**Transverse speed of sound, elastic constant C12 and volume per atom for a set of crystals that contain manganese**

Listed below are the transverse speed of sound, elastic constant C12 and volume per atom of 19 crystals that contain manganese. None of the values is taken from experiment: each was calculated with PET-OMat-S, with UPET used for the runs.

\begin{tabular}{lrrrr}
\hline
crystal & structure & transverse speed of sound (km/s) & C12 (GPa) & volume per atom (Å³) \\
\hline
MnAlSbS & R3m & 2.3 & 36.5 & 25.8 \\
MnRhBiAs & P3m1 & 1.6 & 48.6 & 19.6 \\
Mn2NiPdSb2 & R3m & 2.3 & 79.4 & 18.7 \\
YTa3Mn3Ge6 & P6mm & 2.9 & 57.2 & 16.8 \\
KMnO2 & I-42d & 2.5 & 26.1 & 15.9 \\
KMnF3 & cubic perovskite & 3.0 & 35.3 & 15.5 \\
MnAl2W & P4/mmm & 2.9 & 94.8 & 14.5 \\
Mn2Ir7 & P-31m & 3.0 & 122.4 & 14.1 \\
MnFe3Pd4 & I4/mmm & 2.5 & 64.0 & 14.1 \\
Mn2CoPd & P4/mmm & 2.8 & 129.8 & 13.5 \\
MnNiP2 & P-3m1 & 3.6 & 170.3 & 12.6 \\
TiMnCo2 & Heusler & 3.4 & 105.1 & 12.5 \\
MnFeCo2Ni2Pt2 & P4/mmm & 2.7 & 135.1 & 12.5 \\
MnCo2Ge & Heusler & 3.2 & 165.5 & 11.8 \\
MnNi6Pt & Fm-3m & 2.9 & 162.9 & 11.7 \\
MnFe6Co & P4/mmm & 3.2 & 124.7 & 11.3 \\
MnFe2 & P-3m1 & 3.0 & 138.5 & 11.2 \\
MnFeCo2 & I-4m2 & 3.4 & 114.9 & 10.9 \\
MnCoB2 & I-4m2 & 4.5 & 248.9 & 8.0 \\
\hline
\end{tabular}

At one end of the range lies MnCoB2, whose elastic constant C12 of 248.9 GPa is the highest in the table. At the other end lies KMnO2, with 26.1 GPa. Crystals with a larger volume per atom are generally found to have a lower elastic constant C12, although the trend is not followed in every case. An exception to this is found in MnNiP2 and MnFeCo2. The volume per atom of MnNiP2 is larger (12.6 Å³ against 10.9 Å³), yet its elastic constant C12 is higher, at 170.3 GPa compared with 114.9 GPa.